## Computed values of refractive index, elastic constant C12 and elastic constant C13 for crystals that contain carbon

The refractive index, elastic constant C12 and elastic constant C13 of 10 crystals that contain carbon were obtained from PBEsol calculations run in the unnamed plane-wave code, and the results are tabulated here.

```
crystal    structure  long-wavelength refractive index  C12 (GPa)  C13 (GPa)
HfSi4C5          I-4                               3.1     131.17      151.5
SiSnC2          P3m1                               2.9      92.98       61.7
Si7SnC8         P3m1                               2.7     106.65       60.3
SiC           P6_3mc                               2.7     114.16       58.3
Cs2PdC2        P-3m1                               2.3      17.97       10.2
CuSeCN        P6_3mc                               2.2      32.02       31.9
ZnCdC2N4        R-3m                               2.2      75.33       85.9
MgZn3C4N8       R-3m                               2.1      64.57       79.4
Mg3ZnC4N8       R-3m                               1.9      51.60       66.5
CO2            I-42d                               1.8     -21.23      122.8
```

The refractive index ranged from 1.8 for CO2 to 3.1 for HfSi4C5. In most cases, a higher refractive index went with a higher elastic constant C12. One counterexample was Cs2PdC2, whose refractive index of 2.3 was higher than that of MgZn3C4N8, at 2.1. Its elastic constant C12, 17.97 GPa, was nevertheless lower than the 64.57 GPa found for MgZn3C4N8. A mean refractive index of 2.9 was found for the 4 crystals that contain silicon, compared with 2.1 for the remaining ones.